Calculations with r2SCAN in VASP provided the density and shear modulus of 11 elemental crystals, which are summarized in the table below.

| crystal | structure | density (g/cm³) | shear modulus (GPa) |
|---|---|---|---|
| W | bcc | 19.431 | 159.8 |
| Cu | R-3m | 9.192 | 57.7 |
| Co | Fd-3m | 8.704 | 89.5 |
| Pb | diamond | 8.207 | 9.7 |
| In | fcc | 7.221 | 3.6 |
| La | fcc | 6.269 | 10.3 |
| Ge | P4_32_12 | 5.753 | 55.0 |
| Sn | Cmcm | 5.173 | 20.3 |
| C | P4_32_12 | 3.547 | 509.0 |
| Si | Ia-3 | 2.545 | 77.5 |
| S | P3_121 | 1.945 | 6.5 |

For these crystals, knowing the shear modulus says little about the density. Among these crystals, W has the highest density (19.431 g/cm³), while S has the lowest (1.945 g/cm³).